Comparison of density of states near the Fermi level, change in volume per atom and substitution energy across point defects in crystals that contain silicon

All 13 point defects in crystals that contain silicon in the table were calculated in the unnamed code with PBEsol, and the density of states near the Fermi level, change in volume per atom and substitution energy given are the resulting values.

```
crystal,crystal structure,defect,DOS within 0.4 eV of the Fermi level (states/eV per atom),change in volume (%),substitution energy (eV)
Ti3VSi4,Pmmm,"Ta-doped, cell of 32 atoms",0.64,0.6,0.661
Ni3PtSi4,Pm,"Co-doped, cell of 32 atoms",0.28,-0.3,-0.281
TiSiGe,F222,"Zn-doped, cell of 36 atoms",0.42,0.6,0.989
TaWSi4,Cmmm,"Ti-doped, cell of 36 atoms",0.26,-0.3,-0.174
Ti3MoSi4,Pmmm,"Nb-doped, −1.5% biaxial strain in the (010) plane, cell of 32 atoms",0.60,0.3,-0.391
NbSiAs,P4/nmm,"Pb-doped, cell of 24 atoms",0.25,2.3,1.916
MnCo2Si,Heusler,"Sb-doped, cell of 32 atoms",0.40,2.7,2.018
CoSi2,fluorite,"Mg-doped, cell of 24 atoms",0.44,2.2,1.627
Hf2Ti5NbSi8,Pmm2,"Y-doped, cell of 32 atoms",0.58,1.7,0.129
HfCoNiSi2,C2/m,"Ga-doped, cell of 30 atoms",0.63,0.7,1.198
TiFe4Si3,P4/mmm,"As-doped, cell of 32 atoms",0.60,0.8,1.971
V3Si,Pm-3n,"Nb-doped, cell of 32 atoms",1.22,1.3,0.382
AlCo2Si2,P-3m1,"Ir-doped, cell of 45 atoms",0.33,1.3,0.269
```

There is a general tendency here: where the change in volume per atom is larger, the substitution energy is usually higher as well. This does not hold for Y-doped Hf2Ti5NbSi8 and Zn-doped TiSiGe. The change in volume per atom of Y-doped Hf2Ti5NbSi8 is larger (1.7 % against 0.6 %), but its substitution energy of 0.129 eV is lower than the 0.989 eV of Zn-doped TiSiGe. Of all the entries, Sb-doped MnCo2Si comes out with the highest substitution energy (2.018 eV) and Nb-doped Ti3MoSi4 with the lowest substitution energy (-0.391 eV).